For 10 crystals of the CsCl type, the table lists formation energy, lattice parameter a and density as calculated at the PET-MAD-S 1.6 level in UPET. The mean atomic mass needs no calculation. I derived it from the formula of each crystal.

```
crystal  formation energy (eV/atom)  a (Å)  mean atomic mass (u)  density (g/cm³)
TaRu                        -0.3500  3.154                   141           14.931
ZrOs                        -0.6248  3.272                   141           13.338
InAg                         0.0558  3.454                   111            8.976
AlPt                        -0.9872  3.074                   111           12.698
NbRu                        -0.2482  3.167                    97           10.136
InSe                        -0.2122  3.601                    97            6.894
CdCu                         0.0485  3.155                    88            9.303
VRu                         -0.2946  2.991                    76            9.431
TiRu                        -0.8503  3.074                    74            8.518
InSi                         0.5851  3.459                    71            5.736
```

As a rule, a higher density goes with a higher mean atomic mass in this table, with some exceptions. VRu and InSe go against this: VRu has the higher density of the two (9.431 g/cm³ against 6.894 g/cm³), yet its mean atomic mass is lower (76 u against 97 u).

Density depends only on the mean atomic mass and the volume per atom. InSe has the heavier atoms, but each takes up 23.34 Å³ against 13.38 Å³ in VRu, and that is enough to make InSe the less dense crystal. Another case I noted: the density of NbRu is higher than that of InAg (10.136 g/cm³ and 8.976 g/cm³), while its mean atomic mass, at 97 u, is lower than the 111 u I obtained for InAg. Despite its heavier atoms, InAg is less dense than NbRu, because its atoms take up more room (20.60 Å³ against 15.89 Å³ per atom). With density equal to mean atomic mass over volume per atom, the volume difference decides the comparison. I find a mean density of 7.202 g/cm³ for the 3 crystals that contain indium and of 11.194 g/cm³ for the remainder.